Below are the band gap and density of 13 crystals of 5 elements, as calculated using optB86b-vdW in VASP.

| crystal | structure | band gap (eV) | density (g/cm³) |
|---|---|---|---|
| Zn3HgTeSe2S | Pm | 0.000 | 5.887 |
| AlGaIn2As3P | R3m | 0.000 | 4.779 |
| ReWMo2P4I4 | Pm | 0.000 | 7.509 |
| AlGaInBiSb4 | I-4 | 0.000 | 5.475 |
| Al2Ga2Sb2PN | P2 | 0.000 | 4.655 |
| MgZn3TeSe2S | Pm | 0.563 | 4.564 |
| Ge4TeSeSO | Pm | 0.598 | 5.044 |
| Al3In3SbAs3P2 | P31m | 0.619 | 4.453 |
| Zn3GeTeSe2S | Pm | 0.716 | 5.131 |
| Zn3PbTeSe2S | Pm | 1.170 | 5.595 |
| Zn2AlAgSe2S2 | Fmm2 | 1.379 | 4.582 |
| TiSi2GeN4O2 | P1 | 2.615 | 3.235 |
| Cd2Bi2BrClO4 | Pm | 2.757 | 6.926 |

For this set of crystals, knowing the density gives little guide to the band gap. Although the density of Al2Ga2Sb2PN (4.655 g/cm³) is close to that of Zn2AlAgSe2S2 (4.582 g/cm³), their band gaps differ markedly: 0.000 eV against 1.379 eV.